# The density and mean nearest-neighbour distance of crystals of three elements

With SevenNet-l3i5 in SevenNet, the density and mean nearest-neighbour distance were calculated for 8 crystals of three elements, and the table collects the results. Only the mean atomic mass is taken directly from the formula.

```
crystal           density (g/cm³)  mean atomic mass (u)  mean nearest-neighbour distance (Å)
TiMnO3 (R-3)                4.448                  30.2                                1.938
HfRuSi2 (Pmma)              8.799                  83.9                                2.542
Cr4Se3S3 (R3)               4.771                  54.1                                2.427
Ta2Nb4S15 (Cm)              4.125                  57.8                                2.400
CaSnF6 (R-3)                3.008                  34.1                                2.033
SiGe9Sn2 (Cm)               5.060                  76.6                                2.490
MgGe2O5 (Cmcm)              4.683                  31.2                                1.885
Co5Au4Sn3 (P3m1)           12.099                 119.9                                2.580
```

- Of the crystals listed, Co5Au4Sn3 has the largest mean nearest-neighbour distance, at 2.580 Å, and MgGe2O5 the smallest mean nearest-neighbour distance, at 1.885 Å.
- On the whole, the mean atomic mass rises with the mean nearest-neighbour distance, though not in every case.
- The tendency does not hold for TiMnO3 and MgGe2O5: the mean nearest-neighbour distance of TiMnO3 is larger (1.938 Å against 1.885 Å), but its mean atomic mass, 30.2 u, is lower than that of MgGe2O5, 31.2 u.